### Calculated entropy at 298 K and product of resistivity and mean free path of crystals of space group P-6m2

For 14 crystals of space group P-6m2 I computed entropy at 298 K and product of resistivity and mean free path at the PBEsol level in VASP. The table gives the values.

| crystal | entropy at 298 K (J/(K·mol of atoms)) | resistivity × mean free path (×10⁻¹⁶ Ω m²) |
|---|---|---|
| TiWN2 | 14.4 | 34.484 |
| TiMoN2 | 13.4 | 25.795 |
| TaVN2 | 14.2 | 19.131 |
| NbVN2 | 12.7 | 18.110 |
| ZrTiN2 | 15.6 | 14.237 |
| ZrHfN2 | 18.8 | 13.338 |
| Ta2MoN3 | 18.0 | 12.157 |
| Au2SnBi | 51.9 | 10.924 |
| Al2CuAg | 33.4 | 10.028 |
| Al3Ni | 26.8 | 9.767 |
| VWN2 | 15.4 | 8.068 |
| Al3Ag | 31.9 | 7.835 |
| NiCu3 | 30.3 | 7.207 |
| NiIrRu2 | 30.6 | 5.708 |

In most cases a larger product of resistivity and mean free path goes along with a lower entropy at 298 K. This does not hold for Au2SnBi and NiCu3. Although Au2SnBi has the larger product of resistivity and mean free path (10.924 ×10⁻¹⁶ Ω m² against 7.207 ×10⁻¹⁶ Ω m²), its entropy at 298 K of 51.9 J/(K·mol of atoms) is higher than that of NiCu3, 30.3 J/(K·mol of atoms). Likewise, TiWN2 does not follow the tendency when compared with NbVN2. With 34.484 ×10⁻¹⁶ Ω m² it has the larger product of resistivity and mean free path (against 18.110 ×10⁻¹⁶ Ω m² for NbVN2), while its entropy at 298 K is higher than that of NbVN2, at 14.4 J/(K·mol of atoms) versus 12.7 J/(K·mol of atoms). I find the highest entropy at 298 K for Au2SnBi (51.9 J/(K·mol of atoms)) and the lowest for NbVN2 (12.7 J/(K·mol of atoms)).